Values of formation energy and mean nearest-neighbour distance for 12 crystals that contain lead follow. They were calculated with PBEsol in SIESTA. Mean atomic masses follow from the formulas, not from the calculations.

```
crystal                    formation energy (eV/atom)  mean atomic mass (u)  mean nearest-neighbour distance (Å)
Cd2SnPb2S5 (R3m)                                -0.61                 91.82                                2.825
Cu2PbO2 (I4_1/amd)                              -0.63                 73.26                                1.969
Li4PbP2 (R-3m)                                  -0.36                 42.42                                2.545
SnPbSeS (P4/mmm)                                -0.55                109.24                                2.985
La4Sn3PbO4 (I4mm)                               -2.31                 98.58                                2.624
SiPb2C (P-4m2)                                   1.11                113.62                                2.459
Pb2ClF3 (R3m)                                   -2.10                 84.47                                2.547
Au3Pb (Fm-3m)                                    0.04                199.53                                2.957
LiAg5Pb2 (Pm)                                   -0.04                120.09                                2.894
HgSnPb2 (Cm)                                    -0.03                183.42                                3.156
Na2CuPbBr6 (Fm-3m)                              -1.00                 79.61                                2.836
RbPbI3 (cubic perovskite)                       -1.22                134.67                                3.386
```

- Crystals with a higher mean atomic mass mostly have a larger mean nearest-neighbour distance.
- Compared with Na2CuPbBr6, SiPb2C has the higher mean atomic mass (113.62 u against 79.61 u), yet its mean nearest-neighbour distance of 2.459 Å is smaller than the 2.836 Å of Na2CuPbBr6.
- The mean nearest-neighbour distance is largest for RbPbI3 (3.386 Å) and smallest for Cu2PbO2 (1.969 Å).

The calculations leave open whether every crystal here can be made. Some exist only on paper.